Computed distance to the site's neighbours and change in volume per atom of point defects in crystals that contain nickel

The distance to the site's neighbours and change in volume per atom shown in the table for 9 point defects in crystals that contain nickel are not measured but computed, using PBEsol as implemented in VASP.

| crystal | crystal structure | defect | mean distance to neighbours (Å) | change in volume (%) |
|---|---|---|---|---|
| Al3NiRu2 | Cmmm | 25% Fe | 2.6903 | −2.186 |
| Ni4Si3Ge | Pm | 8.33% Zn | 2.5084 | 0.412 |
| Al4CoNi3 | R-3m | Mn-doped, cell of 32 atoms | 2.4721 | 0.319 |
| NiCu | WC type | 5.56% Co | 2.4684 | −0.059 |
| Fe3Ni2 | P4/mmm | 8.33% Co | 2.4644 | 0.090 |
| Ni2B | I4/mcm | Cu-doped, cell of 24 atoms | 2.4584 | 0.520 |
| VCoNiSi3 | R3m | 25% Ru | 2.3999 | 2.559 |
| CoNiO2 | R-3m | 12.5% F | 2.2420 | 3.866 |
| NiSi3P4 | I-42m | Ir-doped, cell of 32 atoms | 2.2378 | 1.104 |

Al3NiRu2 with 25% Fe stands out with a distance to the site's neighbours of 2.6903 Å, the largest in the table, while the distance to the site's neighbours of Ir-doped NiSi3P4, at 2.2378 Å, is the smallest. The table suggests that the change in volume per atom runs against the distance to the site's neighbours, so that a larger distance to the site's neighbours generally goes along with a smaller change in volume per atom. A counterexample is provided by Ni4Si3Ge with 8.33% Zn, whose distance to the site's neighbours of 2.5084 Å is larger than the 2.4684 Å of NiCu with 5.56% Co, while its change in volume per atom (0.412 %) is nevertheless larger than the −0.059 % of NiCu with 5.56% Co. Although CoNiO2 with 12.5% F and Ir-doped NiSi3P4 hardly differ in distance to the site's neighbours (2.2420 Å and 2.2378 Å), they are clearly apart in change in volume per atom, the values being 3.866 % for CoNiO2 with 12.5% F and 1.104 % for Ir-doped NiSi3P4.